### Table of effective hole mass, effective electron mass and maximum zone-centre phonon frequency without LO shift for crystals that contain lithium

Calculations with vdW-DF-C09 in SIESTA provided the effective hole mass, effective electron mass and maximum zone-centre phonon frequency without LO shift of the 8 crystals that contain lithium in the table.

```
crystal               hole mass (mₑ)  electron mass (mₑ)  max. phonon at Γ, no LO shift (cm⁻¹)
Li2SbPO6 (R-3)                 2.504               0.646                                   776
Li2VSbO6 (R-3)                 1.977               1.022                                   775
Li2ZnSnS4 (I-42m)              0.572               0.256                                   417
Li2Se (antifluorite)           0.597               0.376                                   370
LiSbSO (R3m)                   0.707               0.455                                   355
Li2Te (antifluorite)           0.485               0.358                                   319
Li2TaSbO6 (R-3)                2.109               0.618                                   819
LiSbSeO (R3m)                  0.632               0.367                                   348
```

Among the listed crystals, the maximum zone-centre phonon frequency without LO shift is highest for Li2TaSbO6 (819 cm⁻¹) and lowest for Li2Te (319 cm⁻¹). Crystals with a larger effective hole mass tend to have a higher maximum zone-centre phonon frequency without LO shift, although not without exception. Compared with Li2ZnSnS4, LiSbSO has a larger effective hole mass (0.707 mₑ against 0.572 mₑ) and nevertheless a lower maximum zone-centre phonon frequency without LO shift (355 cm⁻¹ against 417 cm⁻¹). The 5 crystals that contain oxygen have a mean maximum zone-centre phonon frequency without LO shift of 615 cm⁻¹, compared with 369 cm⁻¹ for the others.